## Computed basal-plane thermal expansion coefficient at 300 K and elastic constant C33, crystals that contain aluminium

Calculated values of basal-plane thermal expansion coefficient at 300 K and elastic constant C33 follow for 11 crystals that contain aluminium. Method: PET-OMAD-S. Program: UPET.

```
crystal   structure  basal-plane thermal expansion coefficient at 300 K (×10⁻⁶/K)  C33 (GPa)
AlGa3P4        P3m1                                                           5.7        165
Al3Cu        P4/mmm                                                          33.2        146
TiAl          P-3m1                                                         -16.3        209
Al2SbAs        P3m1                                                           7.1        115
AlGa2As3       P3m1                                                           5.2        130
AlInSbP        P3m1                                                           6.0        115
LaAlSi       I4_1md                                                          15.8        150
Al2Cu        I4/mcm                                                          17.3        155
InAlN2         P3m1                                                           3.8        325
Al2PN          R-3m                                                          16.1        336
TiAl       I4_1/amd                                                          12.2        183
```

Knowing the basal-plane thermal expansion coefficient at 300 K of a crystal in this table says little about its elastic constant C33. For LaAlSi and Al2PN the basal-plane thermal expansion coefficient at 300 K is nearly equal, 15.8 ×10⁻⁶/K against 16.1 ×10⁻⁶/K, whilst the elastic constant C33 is 150 GPa against 336 GPa.